**Crystals of space group P2/m and their calculated density, Young's modulus and volume per atom**

For 11 crystals of space group P2/m, the following table gives the density, Young's modulus and volume per atom as calculated with PBE+D3(BJ) in GPAW 26.7.0.

```
crystal,density (g/cm³),Young's modulus (GPa),volume per atom (Å³)
ZrSnS4,4.217,56,22.19
ScAgBr4,4.638,18,28.19
GeSnSe2S2,5.070,58,22.57
SnSeS,5.304,54,23.98
ScAgI4,5.359,21,34.10
TiPtS4,5.656,74,18.16
ZrPtS4,5.842,65,19.64
CdPbI4,5.926,19,38.63
PtSnS4,6.122,75,19.98
HfSeS,6.985,66,22.94
HfPtS4,7.011,63,19.81
```

The Young's modulus ranges from 18 GPa for ScAgBr4 to 75 GPa for PtSnS4. The table shows a general tendency for the Young's modulus to decrease as the volume per atom increases, although not in every case. The tendency does not hold for PtSnS4 and ZrPtS4. With 19.98 Å³ against 19.64 Å³, PtSnS4 has the larger volume per atom, yet its Young's modulus is higher: 75 GPa against 65 GPa. Averaged over the 8 crystals that contain sulfur, the Young's modulus is 64 GPa, compared with 19 GPa for the rest.